Calculations with PBE in VASP give the mean nearest-neighbour distance, degree of spin polarisation near the Fermi level and net spin moment per atom of the 9 crystals of space group R3m listed here.

| crystal | mean nearest-neighbour distance (Å) | degree of spin polarisation (%) | net moment per atom (μB) |
|---|---|---|---|
| CrTlS2 | 2.587 | 52.39 | 0.7 |
| Mn2CoAuSb2 | 2.541 | 75.60 | 1.3 |
| Mn2CoAgSb2 | 2.538 | 69.90 | 1.3 |
| Mn2CoCuSb2 | 2.526 | 96.76 | 1.3 |
| Fe2CoPt | 2.511 | 60.60 | 1.9 |
| CoNi2Pt | 2.511 | 72.44 | 0.8 |
| CdNiS2 | 2.319 | 32.26 | 0.3 |
| NbCrCN | 2.102 | 26.40 | 0.5 |
| CoNi3N | 1.744 | 19.71 | 0.1 |

There is a tendency for a larger net spin moment per atom to go with a higher degree of spin polarisation near the Fermi level. One counterexample is Fe2CoPt, whose net spin moment per atom of 1.9 μB is larger than that of Mn2CoAuSb2 (1.3 μB), although its degree of spin polarisation near the Fermi level, 60.60 %, is lower than the 75.60 % of Mn2CoAuSb2. Taking the 3 crystals that contain antimony as a group, their mean degree of spin polarisation near the Fermi level is 80.75 %. The remaining crystals average 43.97 %. Going down a group of the periodic table does not change the degree of spin polarisation near the Fermi level in a single direction here: Mn2CoCuSb2 96.76 %, Mn2CoAgSb2 69.90 %, Mn2CoAuSb2 75.60 %.